### Results for crystals that contain zinc: longitudinal speed of sound, formation energy, transverse speed of sound and shear modulus

Using VASP, the longitudinal speed of sound, formation energy, transverse speed of sound and shear modulus of 14 crystals that contain zinc were calculated with PBEsol. The results are tabulated below.

```
crystal            longitudinal speed of sound (km/s)  formation energy (eV/atom)  transverse speed of sound (km/s)  shear modulus (GPa)
Mg3Zn2O5 (R-3m)                                   7.7                     -2.2475                             4.316                92.37
MgZnO2 (P-6m2)                                    6.9                     -2.0993                             3.391                51.90
ZnS (P6_3mc)                                      5.5                     -0.8141                             2.861                34.43
ZnCuO2 (P4/mmm)                                   6.2                     -0.9417                             2.829                56.64
Zn2SeS (R-3m)                                     5.0                     -0.4648                             2.706                43.07
MgZn2CdO4 (I-42m)                                 5.7                     -1.6585                             2.494                33.39
Cs2ZnS2O6 (R-3m)                                  3.6                     -1.6275                             2.103                19.84
MgZn5Te6 (P3m1)                                   3.8                     -0.4570                             1.979                21.02
ZnBeCdTe3 (P3m1)                                  3.7                     -0.3159                             1.972                21.93
MgZnCd2Se4 (Amm2)                                 3.9                     -0.7375                             1.869                17.48
MgZnTe2 (R3m)                                     3.7                     -0.5885                             1.857                16.12
ZnAg (R-3m)                                       4.0                     -0.0418                             1.800                30.33
ZnCdNF (P3m1)                                     4.2                     -0.5861                             1.782                18.91
Zn2Hg2TeS3 (P3m1)                                 3.5                     -0.3504                             1.624                17.06
```

At the top of the range in formation energy stands ZnAg with -0.0418 eV/atom. At the bottom stands Mg3Zn2O5 with -2.2475 eV/atom. In general, the transverse speed of sound is lower where the formation energy is higher. An exception is seen for ZnBeCdTe3 and ZnCdNF: ZnBeCdTe3 has the higher formation energy of the two (-0.3159 eV/atom against -0.5861 eV/atom), yet its transverse speed of sound is higher (1.972 km/s against 1.782 km/s). A mean formation energy of -1.7149 eV/atom is found for the 5 crystals that contain oxygen. For the others, the mean is -0.4840 eV/atom.